For 18 crystals that contain lead, we calculated maximum atomic spin moments with r2SCAN, using VASP 6.6.1. The results are given in the following table. Structural relaxation had been done separately, with PBE+U, prior to the calculations reported here. Note on the table: the mean atomic mass follows from the formula and is not an output of the calculations.

| crystal | structure | mean atomic mass (u) | max. spin moment of an atom (μB) |
|---|---|---|---|
| CoIrPb3O6 | R-3c | 88 | 2.63 |
| HfVPb2O6 | P4mm | 74 | 0.99 |
| MnPb2TeO6 | I4/mmm | 69 | 4.45 |
| HfV4Pb5O15 | Pmm2 | 66 | 1.01 |
| MnSn2Pb2O8 | P2_1/m | 64 | 4.37 |
| V2PbBi2O9 | Cmc2_1 | 62 | 0.00 |
| La3VPbO8 | Cmcm | 62 | 0.00 |
| CaNi2Pb2O7 | Cmc2_1 | 57 | 1.60 |
| CaV2Pb2O7 | Cmc2_1 | 56 | 0.95 |
| CrCuPbO4 | C2/m | 55 | 2.81 |
| V2PbO4 | Cmmm | 53 | 1.86 |
| CrGePbO5 | C2/c | 51 | 2.43 |
| V2SnPbO7 | Ima2 | 49 | 1.78 |
| CoPbBO4 | Pnma | 49 | 0.00 |
| FePbBO4 | Pnma | 48 | 4.13 |
| Mn4PbO8 | C2/m | 43 | 4.17 |
| Co2PbF10 | C2 | 40 | 3.15 |
| LiFe2PbF9 | C2/c | 38 | 4.27 |

The 3 crystals that contain manganese have a mean maximum atomic spin moment of 4.33 μB, the others one of 1.84 μB. No clear connection between the maximum atomic spin moment and the mean atomic mass can be seen in these data.

Calculations of this kind do not show whether all of these crystals can be made, and some of them exist only on paper.